For 9 crystals of four elements, the table gives formation energy, density and volume per atom. Everything in it was computed with PBEsol in the unnamed plane-wave code. The mean atomic mass isn't a calculated result. It follows directly from the formula.

| crystal | structure | mean atomic mass (u) | formation energy (eV/atom) | density (g/cm³) | volume per atom (Å³) |
|---|---|---|---|---|---|
| La2MgMnO6 | R-3 | 45.3 | -2.9504 | 6.57 | 11.45 |
| LaNb2CuO7 | I-4m2 | 45.5 | -2.5814 | 5.87 | 12.87 |
| BaSrNb6O12 | R3m | 48.7 | -2.2963 | 6.79 | 11.92 |
| LaAl2BiO6 | I-42m | 49.8 | -2.7717 | 7.70 | 10.74 |
| Zn3CdS3O | Amm2 | 52.6 | -0.7674 | 4.54 | 19.22 |
| ZrTi3Si4Ge4 | C222 | 53.1 | -0.5804 | 5.79 | 15.23 |
| CoNiRuGe6 | C2/m | 72.7 | -0.1845 | 7.83 | 15.42 |
| La3Ta2N3O4 | I-4m2 | 73.7 | -2.3990 | 8.82 | 13.88 |
| ZnAu2SnSe4 | Aem2 | 111.7 | -0.1643 | 7.24 | 25.64 |

ZnAu2SnSe4 has the largest volume per atom in the table (25.64 Å³), and LaAl2BiO6 has the smallest volume per atom (10.74 Å³). As a rule, a larger volume per atom goes along with a higher formation energy in this table, though it doesn't hold for every pair.

It doesn't hold for La2MgMnO6 and LaAl2BiO6. With 11.45 Å³ against 10.74 Å³, La2MgMnO6 has the larger volume per atom of the two, yet its formation energy (-2.9504 eV/atom) is lower than that of LaAl2BiO6 (-2.7717 eV/atom). Averaged over the 6 crystals that contain oxygen, the volume per atom is 13.35 Å³, compared with 18.76 Å³ for the others.

These results don't settle whether all of the crystals can be made. Some are known only from calculations.